### Computed change in volume per atom and distance to the site's neighbours of point defects in crystals that contain cobalt

This table lists change in volume per atom and distance to the site's neighbours for 10 point defects in crystals that contain cobalt. All values were calculated with r2SCAN in VASP 6.6.1.

```
crystal	crystal structure	defect	change in volume (%)	mean distance to neighbours (Å)
La2In8Co	P4/mmm	12.5% Pb	1.77	3.3917
Fe6CoNi2Pd	P4mm	16.7% Ga	1.78	2.7726
CoCuSn2	P-3m1	11.1% Zn	1.38	2.6959
CoPtSi2	Pmc2_1	12.5% Au	0.55	2.6633
TaCo2Rh	P4/mmm	25% Ni	-1.71	2.5747
TaCo3	Cu3Au type	12.5% W	-0.47	2.5174
CoSbS	P2_13	25% Ni	1.31	2.4663
MnGaCo2	Heusler	Zn-doped, cell of 32 atoms	0.98	2.4431
SrCo2As2	I4/mmm	25% Si	-3.00	2.2378
NaZr2CoF11	C2/m	9.09% O	-3.13	1.9386
```

Crystals with a larger change in volume per atom mostly have a larger distance to the site's neighbours as well. Zn-doped MnGaCo2 and TaCo2Rh with 25% Ni run against this tendency. The change in volume per atom of Zn-doped MnGaCo2 is larger, at 0.98 % against -1.71 %. Yet its distance to the site's neighbours is smaller, at 2.4431 Å against 2.5747 Å. The change in volume per atom ranges from -3.13 % for NaZr2CoF11 with 9.09% O to 1.78 % for Fe6CoNi2Pd with 16.7% Ga.